# Surface energy, work function and mean nearest-neighbour distance for a set of films with (0001) faces

This entry records calculated surface energy, work function and mean nearest-neighbour distance for 7 films with (0001) faces. All values were obtained with PBE as implemented in GPAW.

| crystal | crystal structure | film | surface energy (J/m²) | work function (eV) | mean nearest-neighbour distance (Å) |
|---|---|---|---|---|---|
| Cs(0001) | hcp | 8.8 Å | 0.060 | 2.068 | 5.46 |
| In3Cd(0001) | P6_3/mmc | 8.1 Å | 0.300 | 3.897 | 3.32 |
| Cd(0001) | hcp | 15.9 Å | 0.264 | 3.847 | 3.02 |
| Al(0001) | P6_3/mmc | 11.8 Å | 0.837 | 4.059 | 2.84 |
| Pd(0001) | hcp | 11.4 Å | 1.243 | 5.291 | 2.77 |
| Ir(0001) | hcp | 11.1 Å | 2.118 | 5.561 | 2.70 |
| TaSiGe(0001) | P3_212 | 6.7 Å | 2.010 | 4.270 | 2.63 |

The highest surface energy in the table belongs to Ir(0001), at 2.118 J/m². The lowest belongs to Cs(0001), at 0.060 J/m². A larger work function generally goes together with a higher surface energy in this table. Comparing Pd(0001) with TaSiGe(0001) gives a counterexample. The work function is larger for Pd(0001) (5.291 eV against 4.270 eV), while the surface energy is lower (1.243 J/m² against 2.010 J/m²).